# Crystals with the rock-salt structure that contain carbon: density of states near the Fermi level, lattice parameter a and maximum zone-centre phonon frequency without LO shift

VASP 6.6.1 calculations with optB86b-vdW gave the density of states near the Fermi level, lattice parameter a and maximum zone-centre phonon frequency without LO shift of the 6 crystals with the rock-salt structure that contain carbon in the table.

| crystal | DOS within 0.2 eV of the Fermi level (states/eV per atom) | a (Å) | max. phonon at Γ, no LO shift (cm⁻¹) |
|---|---|---|---|
| MoC | 0.64 | 4.36 | 390 |
| ZrC | 0.15 | 4.70 | 429 |
| HfC | 0.14 | 4.63 | 438 |
| NbC | 0.37 | 4.47 | 531 |
| TaC | 0.32 | 4.47 | 550 |
| VC | 0.57 | 4.14 | 556 |

ZrC has the largest lattice parameter a in the table (4.70 Å), and VC has the smallest lattice parameter a (4.14 Å). On the whole, the lattice parameter a is smaller for crystals whose density of states near the Fermi level is higher. The tendency fails for MoC compared with VC. Its density of states near the Fermi level is higher (0.64 states/eV per atom against 0.57 states/eV per atom), but its lattice parameter a is larger (4.36 Å against 4.14 Å).